Computed Young's modulus and bulk modulus for a set of crystals that contain antimony

Calculated values (LDA, VASP) of the Young's modulus and bulk modulus are tabulated for 18 crystals that contain antimony.

| crystal | structure | Young's modulus (GPa) | bulk modulus (GPa) |
|---|---|---|---|
| CuSbCl4 | P2/m | 29.9 | 40 |
| InAlSb2 | P-4m2 | 65.8 | 51 |
| Sb4Te5Se | C2/m | 66.5 | 44 |
| AlGaIn2Sb3As | Pmm2 | 67.8 | 53 |
| Al3GaSb4 | P-4m2 | 77.6 | 56 |
| Al2In2SbAs3 | Amm2 | 78.0 | 62 |
| GaIn3SbP3 | R3m | 82.2 | 66 |
| Ga4Sb3As | P-43m | 86.6 | 59 |
| Al3BSb4 | P-4m2 | 86.8 | 64 |
| Al2SbAs | P-4m2 | 87.5 | 64 |
| Ga2In2SbP3 | Cmm2 | 90.9 | 69 |
| Al3SbP2 | P3m1 | 100.1 | 74 |
| Ga4SbAs3 | P-43m | 103.0 | 69 |
| AlGa3SbP3 | Pmm2 | 114.9 | 79 |
| AlBSbN | R3m | 154.5 | 121 |
| GaB2SbAs2 | P3m1 | 177.9 | 102 |
| TaSbO5 | Pm | 186.4 | 189 |
| B6Sb5P | P3m1 | 221.0 | 117 |

The Young's modulus and the bulk modulus tend to increase together. Against the tendency, the bulk modulus of Al3BSb4 is lower than that of GaIn3SbP3 (64 GPa against 66 GPa), although Al3BSb4 has the higher Young's modulus (86.8 GPa against 82.2 GPa). Averaged over the 4 crystals that contain boron, the Young's modulus is 160.1 GPa. Over the remaining crystals it is 88.4 GPa. Of all entries, the Young's modulus is highest for B6Sb5P, at 221.0 GPa, and lowest for CuSbCl4, at 29.9 GPa.